Band gap, net spin moment per atom and formation energy across crystals of space group P-1

Here are 7 crystals of space group P-1, each with its band gap, net spin moment per atom and formation energy. The numbers come from calculations with r2SCAN, run in VASP.

| crystal | band gap (eV) | net moment per atom (μB) | formation energy (eV/atom) |
|---|---|---|---|
| Mg2ZnCoF8 | 1.948 | 0.25 | -3.155 |
| Mg4Zn2CoNiF16 | 1.979 | 0.21 | -3.153 |
| MgZn2CoF8 | 1.952 | 0.25 | -2.835 |
| Ba2LaRuO6 | 0.976 | 0.30 | -2.708 |
| Nb2Cu3O8 | 0.671 | 0.23 | -1.926 |
| TaNbV2Se8 | 0.000 | 0.33 | -0.803 |
| Ta2NbVSe8 | 0.000 | 0.26 | -0.795 |

In most cases, the crystals with the larger band gap show the smaller net spin moment per atom. Mg2ZnCoF8 and Nb2Cu3O8 break the pattern. The band gap of Mg2ZnCoF8, 1.948 eV, is larger than the 0.671 eV of Nb2Cu3O8. Even so, its net spin moment per atom is larger: 0.25 μB against 0.23 μB. Among the crystals, 3 contain zinc. Their mean net spin moment per atom is 0.24 μB, compared with 0.28 μB for the others. The net spin moment per atom spans a range from 0.21 μB for Mg4Zn2CoNiF16 to 0.33 μB for TaNbV2Se8.